## Maximum shift of a host atom, outward shift of the neighbours and density of states near the Fermi level of point defects in crystals that contain aluminium

Listed are 6 point defects in crystals that contain aluminium. For each, maximum shift of a host atom, outward shift of the neighbours and density of states near the Fermi level were calculated with PBEsol, using VASP.

```
crystal	crystal structure	defect	max. shift of a host atom (Å)	mean outward shift of neighbours (Å)	DOS within 0.4 eV of the Fermi level (states/eV per atom)
YAlNi	P-62m	Al-on-Ni antisite (9-fold site), cell of 27 atoms	0.124	0.073	0.68
Al2NiRu	P4/mmm	Ru vacancy, −3% biaxial strain in the (001) plane, cell of 31 atoms	0.067	-0.042	0.46
NaAlSi	P4/nmm	Al-on-Na antisite, cell of 24 atoms	0.093	-0.041	0.21
AlInSbN	P3m1	Al vacancy, cell of 35 atoms	0.441	0.034	0.22
Al4CuAu	I422	Al-on-Au antisite, cell of 24 atoms	0.102	-0.004	0.30
AlCu2Ag2	I4mm	Al-on-Cu antisite (13-fold site), cell of 25 atoms	0.073	0.012	0.26
```

Maximum shift of a host atom: maximum 0.441 Å for the Al vacancy in AlInSbN, minimum 0.067 Å for the Ru vacancy in Al2NiRu. In most cases, the larger the maximum shift of a host atom, the larger the outward shift of the neighbours. The Al-on-Na antisite in NaAlSi and the Al-on-Cu antisite in AlCu2Ag2 do not follow this tendency. The maximum shift of a host atom of the Al-on-Na antisite in NaAlSi is larger (0.093 Å vs. 0.073 Å), yet its outward shift of the neighbours is smaller than that of the Al-on-Cu antisite in AlCu2Ag2 (−0.041 Å vs. 0.012 Å).